## Antimony-doped crystals: substitution energy and gap between filled and empty levels

Calculated substitution energy and gap between filled and empty levels are given for 9 antimony-doped crystals, using PBE as implemented in VASP.

<table>
<tr><th>crystal</th><th>crystal structure</th><th>defect</th><th>substitution energy (eV)</th><th>gap between filled and empty levels (eV)</th></tr>
<tr><td>BiSeI</td><td>Pnma</td><td>Sb-doped, cell of 24 atoms</td><td>0.3</td><td>1.50</td></tr>
<tr><td>CdHgTeS</td><td>P2</td><td>Sb-doped, cell of 24 atoms</td><td>1.0</td><td>0.00</td></tr>
<tr><td>HfSiO4</td><td>I4_1/amd</td><td>Sb-doped, cell of 36 atoms</td><td>8.2</td><td>0.00</td></tr>
<tr><td>InP</td><td>zinc blende</td><td>Sb-doped, cell of 32 atoms</td><td>0.5</td><td>0.32</td></tr>
<tr><td>AlGa2As3</td><td>C222</td><td>Sb-doped, cell of 24 atoms</td><td>0.7</td><td>0.45</td></tr>
<tr><td>Zn6TeS5</td><td>P3m1</td><td>Sb-doped, cell of 36 atoms</td><td>3.0</td><td>0.29</td></tr>
<tr><td>Si3Ge5</td><td>P3m1</td><td>Sb-doped, cell of 32 atoms</td><td>0.9</td><td>0.00</td></tr>
<tr><td>BaZrO3</td><td>I4/mcm</td><td>Sb-doped, cell of 30 atoms</td><td>7.0</td><td>0.00</td></tr>
<tr><td>GaS</td><td>–</td><td>Sb-doped, sheet, cell of 36 atoms</td><td>2.6</td><td>0.12</td></tr>
</table>

The data show a tendency for substitution energy to be lower where gap between filled and empty levels is larger. This does not hold for Sb-doped Zn6TeS5 and Sb-doped Si3Ge5: Sb-doped Zn6TeS5 has the larger gap between filled and empty levels (0.29 eV against 0.00 eV), but its substitution energy is higher (3.0 eV against 0.9 eV).

Only neutral defects are treated, and each energy refers to exchange of atoms with the pure elements.